This table holds calculated values of the defect formation energy and maximum shift of a host atom for 12 point defects in crystals that contain niobium. All calculations used PET-MAD-S 1.6 and were run in UPET.

| crystal | crystal structure | defect | defect formation energy (eV) | max. shift of a host atom (Å) |
|---|---|---|---|---|
| ZrNb3B8 | P6/mmm | Zr-on-Nb antisite, cell of 24 atoms | -0.932 | 0.02 |
| TiTaNbN3 | Pmm2 | Ta-on-Ti antisite, cell of 24 atoms | 0.795 | 0.02 |
| TaNb7N8 | Fmm2 | Nb vacancy (site 1 of 4), cell of 31 atoms | 2.947 | 0.12 |
| Nb8As3P5 | Cm | P-on-Nb antisite (site 7 of 8), cell of 32 atoms | 3.692 | 0.10 |
| NbW2Mo2C5 | P3m1 | C vacancy (next to 6 Mo), cell of 39 atoms | 1.806 | 0.05 |
| NbAlRu2 | Heusler | Al-on-Ru antisite, cell of 32 atoms | 1.311 | 0.04 |
| TiNb7N8 | Pmm2 | N vacancy (site 1 of 4), cell of 31 atoms | 2.337 | 0.05 |
| Nb3S4 | P6_3/m | S vacancy (6-fold site), cell of 27 atoms | 1.350 | 0.04 |
| TiNbRu2 | Heusler | Ti-on-Ru antisite, cell of 32 atoms | 0.440 | 0.03 |
| TaNbO5 | Pmm2 | Nb-on-Ta antisite, cell of 28 atoms | 0.735 | 0.03 |
| Ti2NbMoN4 | P3m1 | N vacancy (next to 6 Ti), cell of 31 atoms | 4.161 | 0.06 |
| Ta3Nb3C2N4 | Cm | C vacancy (next to 2 Nb and 4 Ta), cell of 35 atoms | 0.680 | 0.05 |

The highest defect formation energy belongs to the N vacancy in Ti2NbMoN4, at 4.161 eV. The lowest belongs to the Zr-on-Nb antisite in ZrNb3B8, at -0.932 eV. In most cases, the crystal with the higher defect formation energy also has the larger maximum shift of a host atom. Against the tendency, the maximum shift of a host atom of the Al-on-Ru antisite in NbAlRu2 is smaller than that of the C vacancy in Ta3Nb3C2N4 (0.04 Å against 0.05 Å), even though the Al-on-Ru antisite in NbAlRu2 has the higher defect formation energy (1.311 eV against 0.680 eV). All defects here are neutral. Their energies refer to atoms exchanged with the pure elements.